**Volume per atom and maximum zone-centre phonon frequency without LO shift of crystals of space group P3m1**

The table lists volume per atom and maximum zone-centre phonon frequency without LO shift for 15 crystals of space group P3m1. All values were calculated with HSE06 in the unnamed code.

| crystal | volume per atom (Å³) | max. phonon at Γ, no LO shift (cm⁻¹) |
|---|---|---|
| MgHfN2 | 12.4 | 696.54 |
| GaB2SbAs2 | 18.0 | 673.88 |
| HfZnN2 | 12.1 | 712.17 |
| SiC | 10.3 | 958.36 |
| Al2GaSbAs2 | 25.0 | 374.24 |
| SiSn | 27.1 | 357.65 |
| HfCuN2 | 11.8 | 649.05 |
| InAu2PdSb | 21.7 | 142.72 |
| AlB3As3N | 13.6 | 935.02 |
| WMoN2 | 11.5 | 756.67 |
| SiGe | 21.4 | 421.80 |
| NbGaN2 | 12.4 | 633.54 |
| NiAuSnSb | 19.7 | 213.62 |
| NiAuPdSn | 18.1 | 255.41 |
| AlIn3Sb3N | 28.3 | 519.87 |

For maximum zone-centre phonon frequency without LO shift, SiC leads with 958.36 cm⁻¹. InAu2PdSb comes last with 142.72 cm⁻¹. The trend is negative. A higher maximum zone-centre phonon frequency without LO shift usually comes with a smaller volume per atom. Compare AlIn3Sb3N with NiAuSnSb. The maximum zone-centre phonon frequency without LO shift of AlIn3Sb3N is higher, at 519.87 cm⁻¹ against 213.62 cm⁻¹. The volume per atom of AlIn3Sb3N is larger, at 28.3 Å³ against 19.7 Å³. This breaks the trend. Mean maximum zone-centre phonon frequency without LO shift: 203.92 cm⁻¹ for the 3 crystals that contain gold, 640.73 cm⁻¹ for all others.